## Computed values for crystals that contain germanium: formation energy, net spin moment per atom and volume per atom

The table lists the formation energy, net spin moment per atom and volume per atom of 7 crystals that contain germanium, calculated with PBE+U in VASP.

\begin{tabular}{lrrrr}
\hline
crystal & structure & formation energy (eV/atom) & net moment per atom (μB) & volume per atom (Å³) \\
\hline
FePtGe2O6 & Cmmm & -1.65 & 0.0 & 10.8 \\
RbVGe3O8 & Cm & -2.20 & 0.0 & 11.6 \\
Cr4GeO7 & P6\_3 & -2.05 & 0.0 & 11.5 \\
K2FeGe2O6 & C222\_1 & -2.06 & 0.4 & 16.8 \\
Eu2Al2GeS7 & P-42\_1m & -1.57 & 1.2 & 25.0 \\
GdPd2Ge & Pnma & -0.87 & 1.8 & 18.9 \\
Gd5SiGe2 & Cmcm & -0.71 & 4.7 & 26.2 \\
\hline
\end{tabular}

- The 4 crystals that contain oxygen have a mean net spin moment per atom of 0.1 μB. For the others, the mean is 2.6 μB.
- On the whole, the volume per atom and the net spin moment per atom rise together: where the volume per atom is larger, the net spin moment per atom is mostly larger too.
- The trend does not hold for Eu2Al2GeS7 and GdPd2Ge. Although Eu2Al2GeS7 has the larger volume per atom, 25.0 Å³ compared with 18.9 Å³, its net spin moment per atom of 1.2 μB is smaller than that of GdPd2Ge, 1.8 μB.